## Point defects in crystals that contain oxygen: outward shift of the neighbours, maximum shift of a host atom and defect formation energy

Calculations with MACE-MPA-0, performed in MACE, provide the outward shift of the neighbours, maximum shift of a host atom and defect formation energy of the 6 point defects in crystals that contain oxygen tabulated below.

```
crystal  crystal structure                                                                         defect  mean outward shift of neighbours (Å)  max. shift of a host atom (Å)  defect formation energy (eV)
Sr3AlO               Pm-3m                                                   Sr vacancy, cell of 39 atoms                                 0.156                            0.2                          1.45
In2O3                 Ia-3                                     In vacancy (site 1 of 2), cell of 39 atoms                                 0.257                            0.3                          7.61
LaYO3                 P3m1                                     O vacancy (12-fold site), cell of 29 atoms                                -0.015                            0.2                          5.89
AlInO3                C2/m                                                   In vacancy, cell of 29 atoms                                 0.185                            0.3                          8.42
HfTiO4            P2_12_12                                            Hf-on-Ti antisite, cell of 24 atoms                                 0.076                            0.1                         -1.66
MgZnO2                R-3m  Zn-on-Mg antisite, −1.6% biaxial strain in the (0001) plane, cell of 28 atoms                                 0.029                            0.0                          2.82
```

As a rule, though not without exceptions, a higher defect formation energy is accompanied by a larger maximum shift of a host atom. Against this tendency, the Zn-on-Mg antisite in MgZnO2 has a higher defect formation energy than the Sr vacancy in Sr3AlO (2.82 eV and 1.45 eV) but a smaller maximum shift of a host atom (0.0 Å and 0.2 Å).

Only neutral defects are treated, and the pure elements serve as the reservoir for exchanged atoms.